Using the unnamed code with rVV10, we computed the distance to the site's neighbours and change in volume per atom for a set of 7 sodium-doped crystals, listed in the table that follows.

| crystal | crystal structure | defect | mean distance to neighbours (Å) | change in volume (%) |
|---|---|---|---|---|
| MoS2 | P6_3/mmc | Na-doped, cell of 54 atoms | 2.61 | 1.1 |
| MoSe2 | P6_3/mmc | Na-doped, cell of 24 atoms | 2.72 | 2.4 |
| PtSe2 | CdI2 type | Na-doped, cell of 54 atoms | 2.81 | −0.1 |
| InSe | R3m | Na-doped, cell of 28 atoms | 2.93 | 0.0 |
| SnSe2 | CdI2 type | Na-doped, cell of 27 atoms | 2.94 | −1.8 |
| In2Te3 | R-3m | Na-doped, cell of 35 atoms | 3.14 | −0.6 |
| GeSb2Te4 | R3m | Na-doped, cell of 28 atoms | 3.16 | −1.4 |

Sorting the table by change in volume per atom shows that the distance to the site's neighbours mostly goes the other way, so a larger change in volume per atom tends to go with a smaller distance to the site's neighbours. Not every crystal fits, though. Na-doped MoSe2 has a change in volume per atom of 2.4 % against 1.1 % for Na-doped MoS2, but its distance to the site's neighbours, at 2.72 Å, is larger than the 2.61 Å of Na-doped MoS2. Among these crystals, Na-doped GeSb2Te4 has the largest distance to the site's neighbours, at 3.16 Å, while Na-doped MoS2 has the smallest distance to the site's neighbours, at 2.61 Å.